Density and volume per atom of crystals that contain tin

For 14 crystals that contain tin, the table gives the density and volume per atom as calculated in VASP at the PBE level.

\begin{tabular}{lrr}
\hline
crystal & density (g/cm³) & volume per atom (Å³) \\
\hline
Ca2Sn2N (P4/mmm) & 4.9 & 22.58 \\
Si3SnO8 (Cmmm) & 5.0 & 9.09 \\
SnBi4Te (P4/nmm) & 8.6 & 34.83 \\
Zn3SnO (Pmma) & 6.0 & 18.35 \\
Ag2Sn (antifluorite) & 7.9 & 23.42 \\
SnPb2S3 (I4/mmm) & 6.6 & 26.46 \\
Rb2Sn (P6/mmm) & 3.7 & 42.97 \\
SiSn2 (fluorite) & 5.5 & 26.89 \\
Sn3Se2 (Pm-3m) & 5.0 & 33.82 \\
SnTe (Fd-3m) & 7.1 & 28.68 \\
Sn2Pb (cubic Laves) & 8.1 & 30.30 \\
HfSn3O8 (Pmm2) & 7.8 & 11.76 \\
Si6Sn (F-43m) & 3.1 & 22.22 \\
MgSn6N (R-3) & 6.3 & 24.78 \\
\hline
\end{tabular}

The density does not follow the volume per atom in any clear way here. Mean atomic mass in u divided by volume per atom in Å³, times 1.6605, gives the density in g/cm³.

The density is highest for SnBi4Te, at 8.6 g/cm³, and lowest for Si6Sn, at 3.1 g/cm³. The mean density is 4.5 g/cm³ among the 3 crystals that contain silicon and 6.5 g/cm³ among the rest.